The table lists the lattice parameter a and minimum optical phonon frequency of 6 crystals of space group P4/mmm, all calculated with HSEsol in the unnamed plane-wave code.

\begin{tabular}{lrr}
\hline
crystal & a (Å) & min. optical phonon at Γ (cm⁻¹) \\
\hline
GaNi5P & 3.5316 & 143.7 \\
GaRh5P & 3.8755 & 108.9 \\
NiPd2Sn & 3.8713 & 114.0 \\
CdSnS2 & 3.9349 & 41.3 \\
CdPbS2 & 4.0054 & 21.6 \\
MgCdS2 & 3.7452 & 82.5 \\
\hline
\end{tabular}

Crystals with a larger lattice parameter a tend to have a lower minimum optical phonon frequency. Compare GaRh5P with MgCdS2: the lattice parameter a of GaRh5P, 3.8755 Å, exceeds that of MgCdS2, 3.7452 Å, yet the minimum optical phonon frequency of GaRh5P, 108.9 cm⁻¹, is higher than the 82.5 cm⁻¹ of MgCdS2. CdPbS2 has the lowest minimum optical phonon frequency of the set and GaNi5P the highest, with 21.6 cm⁻¹ and 143.7 cm⁻¹. Of the crystals in the table, 3 contain sulfur. Their mean minimum optical phonon frequency is 48.5 cm⁻¹, against 122.2 cm⁻¹ for the remainder.